## Table: electron affinity, mean nearest-neighbour distance, ionisation energy and surface energy of films with (110) faces

Below are 9 films with (110) faces. Their electron affinity, mean nearest-neighbour distance, ionisation energy and surface energy come from calculations with LDA, run in VASP 6.6.1.

| crystal | crystal structure | film | electron affinity (eV) | mean nearest-neighbour distance (Å) | ionisation energy (eV) | surface energy (J/m²) |
|---|---|---|---|---|---|---|
| ZrHfO4(110) | I4_1/a | 7.1 Å | 2.6 | 2.00 | 6.033 | 1.410 |
| LuPtBi(110) | half-Heusler | 9.2 Å | 3.9 | 2.74 | 4.007 | 1.288 |
| ZnSe(110) | zinc blende | 7.9 Å | 4.0 | 2.37 | 5.840 | 0.516 |
| CdTe(110) | zinc blende | 11.3 Å | 4.1 | 2.75 | 5.379 | 0.356 |
| GaSb(110) | zinc blende | 10.7 Å | 4.3 | 2.61 | 4.665 | 0.669 |
| GaN(110) | zinc blende | 9.5 Å | 4.4 | 1.89 | 6.059 | 2.177 |
| AlP(110) | zinc blende | 9.6 Å | 4.9 | 2.33 | 5.860 | 1.089 |
| In2Si2O7(110) | C2/m | 10.3 Å | 5.2 | 1.72 | 7.608 | 1.114 |
| TiO2(110) | P4_2/mnm | 12.9 Å | 5.7 | 1.86 | 7.707 | 0.768 |

Compare the columns for electron affinity and ionisation energy. Where the electron affinity is larger, the ionisation energy is mostly higher too. GaSb(110) and ZrHfO4(110) go against this tendency. GaSb(110) has the larger electron affinity of the two (4.3 eV and 2.6 eV), but its ionisation energy of 4.665 eV is lower than that of ZrHfO4(110), which is 6.033 eV. For the electron affinity, the two ends of the range are TiO2(110) and ZrHfO4(110). TiO2(110) sits at the top with 5.7 eV, and ZrHfO4(110) sits at the bottom with 2.6 eV.